**Films with (100) faces: density of states near the Fermi level, mean nearest-neighbour distance and surface energy**

Below, the table shows the density of states near the Fermi level, mean nearest-neighbour distance and surface energy of 9 films with (100) faces, as we calculate them with PBEsol in GPAW.

| crystal | crystal structure | film | DOS within 0.2 eV of the Fermi level (states/eV per atom) | mean nearest-neighbour distance (Å) | surface energy (J/m²) |
|---|---|---|---|---|---|
| CoNiCu(100) | Imm2 | 4.9 Å | 1.322 | 2.364 | 2.48 |
| Hf2GaSi(100) | Pmn2_1 | 5.6 Å | 0.746 | 2.613 | 2.15 |
| NiPd2RuGe2(100) | P4/nmm | 7.3 Å | 0.721 | 2.437 | 1.60 |
| Ta5NbC6(100) | C2/m | 4.7 Å | 0.676 | 2.165 | 3.80 |
| NbIrSi(100) | Pnma | 6.4 Å | 0.528 | 2.453 | 3.32 |
| SrSnP(100) | P4/nmm | 4.3 Å | 0.351 | 2.589 | 0.73 |
| ZnCu2(100) | I4/mmm | 5.3 Å | 0.322 | 2.446 | 1.58 |
| Pt2SiGe(100) | Pmma | 7.4 Å | 0.273 | 2.462 | 0.86 |
| NaAlGe(100) | P4/nmm | 12.4 Å | 0.100 | 2.741 | 0.61 |

Crystals with a larger mean nearest-neighbour distance tend to have a lower surface energy. Compared with ZnCu2(100), Hf2GaSi(100) goes against the trend. It has a larger mean nearest-neighbour distance, 2.613 Å instead of 2.446 Å, and still its surface energy of 2.15 J/m² is higher than the 1.58 J/m² of ZnCu2(100).